## Calculated values of formation energy and band gap for crystals of space group P3m1 that contain sulfur

For 8 crystals of space group P3m1 that contain sulfur, the following table gives the formation energy and band gap. These values come from calculations with PBEsol, carried out in VASP. The mean atomic mass requires no calculation of the crystal at all, since it follows from the formula.

\begin{tabular}{lrrr}
\hline
crystal & formation energy (eV/atom) & mean atomic mass (u) & band gap (eV) \\
\hline
CrFeTeS & -0.15 & 66.88 & 0.00 \\
MgCd4Hg3Se4S4 & -0.52 & 94.99 & 0.28 \\
Li4Se3S & -0.90 & 37.09 & 0.20 \\
ZnCdHg2S4 & -0.41 & 88.40 & 0.26 \\
Cu2TeS & -0.08 & 71.69 & 0.00 \\
In2CS & 0.26 & 68.43 & 0.00 \\
Cd3Pb3SeS5 & -0.45 & 99.84 & 0.52 \\
LiVSO & -1.60 & 26.49 & 0.00 \\
\hline
\end{tabular}

A mean band gap of 0.35 eV is found for the 3 crystals that contain cadmium, against 0.04 eV for all the rest. If we order the crystals by mean atomic mass, we see that those with a higher mean atomic mass mostly also have a larger band gap, though not in every case. Cu2TeS and Li4Se3S run against this tendency. Cu2TeS has the higher mean atomic mass (71.69 u against 37.09 u), while its band gap of 0.00 eV is smaller than the 0.20 eV of Li4Se3S.